## Young's modulus and Poisson's ratio across a set of crystals that contain mercury

Using UPET at the PET-OMAD-S level, we computed the Young's modulus and Poisson's ratio of 11 crystals that contain mercury. The table collects these results.

| crystal | Young's modulus (GPa) | Poisson's ratio |
|---|---|---|
| KHgBr3 (cubic perovskite) | 21.87 | 0.3654 |
| CdHg5Te6 (P31m) | 29.22 | 0.3731 |
| Hg5Te2Se2S (R3m) | 33.91 | 0.3752 |
| MgHgSe2 (R3m) | 34.80 | 0.3774 |
| Hg3Te2S (P3m1) | 34.84 | 0.3674 |
| Hg3SeS2 (Imm2) | 39.44 | 0.3805 |
| MgHg2SeS2 (I-4m2) | 41.88 | 0.3718 |
| Al2HgTe4 (I-4) | 43.60 | 0.2472 |
| HgAs2 (I4_122) | 44.34 | 0.3086 |
| Cd4HgS5 (I-4m2) | 44.54 | 0.3761 |
| ZnHg5SeS5 (P2) | 46.55 | 0.3686 |

Of the crystals in the table, Hg3SeS2 has the highest Poisson's ratio, 0.3805, and Al2HgTe4 has the lowest, 0.2472. The Poisson's ratio does not follow the Young's modulus in any recognisable way in this set.

The 6 crystals that contain sulfur have a mean Poisson's ratio of 0.3733, the others one of 0.3343. Compare HgAs2 and Cd4HgS5. The Young's modulus hardly differs (44.34 GPa against 44.54 GPa), while the Poisson's ratio differs clearly (0.3086 against 0.3761).